### Mean nearest-neighbour distance, density of states near the Fermi level and c-axis Drude plasma energy for a set of crystals of space group R-3m

Here are 12 crystals of space group R-3m with their mean nearest-neighbour distance, density of states near the Fermi level and c-axis Drude plasma energy. None of these numbers were measured. They come from r2SCAN calculations run in the unnamed plane-wave code.

```
crystal   mean nearest-neighbour distance (Å)  DOS within 0.2 eV of the Fermi level (states/eV per atom)  c-axis Drude plasma energy (eV)
Sc                                     3.2259                                                       1.92                            3.871
Ag2Sn                                  2.9042                                                       0.28                            6.961
InCuSn                                 2.7304                                                       0.35                            7.496
Sc2GeSe                                2.7296                                                       0.16                            2.288
Ta2Al3Pt                               2.6446                                                       0.40                            4.216
Ta2Al3Ni                               2.5934                                                       0.48                            3.818
Hf2AlN                                 2.4150                                                       0.33                            4.402
Mg2Ni3P                                2.4113                                                       0.49                            6.987
LuZrN2                                 2.3100                                                       0.23                            6.220
Sc3N2                                  2.2040                                                       0.57                            1.575
TiAlC2                                 2.1476                                                       0.43                            4.572
Ti3N2                                  2.0889                                                       0.41                            3.291
```

Does the mean nearest-neighbour distance follow the c-axis Drude plasma energy here? Not in any clear way. The 3 crystals that contain scandium have a mean c-axis Drude plasma energy of 2.578 eV. The others average 5.329 eV. At the top for c-axis Drude plasma energy stands InCuSn, with 7.496 eV. At the bottom stands Sc3N2, with 1.575 eV.